## Band gaps in a set of crystals of space group F-43m that contain oxygen

For 7 crystals of space group F-43m that contain oxygen, the band gaps were calculated with HSE06, using the unnamed plane-wave code, and the results are collected in the following table. The geometries entering these calculations come from an earlier relaxation with r2SCAN. The column with the mean atomic mass requires no calculation, since it is determined by the formula alone.

```
crystal     band gap (eV)  mean atomic mass (u)
BaSrZrNbO6           0.00                 50.51
TiGeO4               6.18                 30.75
BaSrTiNbO6           0.00                 46.17
K2InBO4              3.65                 33.48
K2GaBO4              5.17                 27.84
K2ScBO4              4.42                 24.74
BaSrHfNbO6           0.00                 59.23
```

A tendency can be seen in the table: a larger band gap mostly comes with a lower mean atomic mass. TiGeO4 and K2ScBO4 form an exception: with band gap values of 6.18 eV and 4.42 eV, the mean atomic mass of TiGeO4 (30.75 u) is higher than that of K2ScBO4 (24.74 u). Of the crystals in the table, 3 contain niobium. Their mean band gap is 0.00 eV, and that of the others 4.85 eV. Some of these crystals exist only on paper, and calculations of this kind do not show whether all of them can be made.